Films that contain silicon: calculated minimum direct gap, ionisation energy and electron affinity

I calculated minimum direct gap, ionisation energy and electron affinity for 7 films that contain silicon with vdW-DF-cx, using SIESTA 5.4.2. The results are collected in the table below. The geometries had been relaxed with PBE before I ran these calculations.

```
crystal         crystal structure              film  minimum direct gap (eV)  ionisation energy (eV)  electron affinity (eV)
Y2Si2O7(110)                 C2/m            16.3 Å                     4.33                   6.203                    1.88
SiGeO4(110)                C222_1            10.2 Å                     4.02                   8.390                    4.45
Si2N2O(010)                Cmc2_1             5.5 Å                     2.65                   6.428                    3.91
SiGe(100)                    Pmma   9.9 Å, H-capped                     1.23                   4.580                    3.44
ZnSiN2(11-20)                 R3m             9.2 Å                     1.20                   5.347                    4.14
Al4SiC2(11-20)               R-3m             3.6 Å                     1.13                   4.346                    3.65
Si2Ge(001)                   C2/m  11.5 Å, H-capped                     1.12                   4.560                    3.62
```

On the whole, a higher ionisation energy goes with a larger minimum direct gap in this table. An exception is SiGeO4(110): its ionisation energy (8.390 eV) is higher than that of Y2Si2O7(110) (6.203 eV), yet its minimum direct gap (4.02 eV) is smaller than that of Y2Si2O7(110) (4.33 eV). The largest value of minimum direct gap in this set, 4.33 eV, is that of Y2Si2O7(110). The smallest, 1.12 eV, is that of Si2Ge(001). I separated the 3 crystals that contain oxygen from the rest. Their mean minimum direct gap is 3.67 eV, that of the rest 1.17 eV.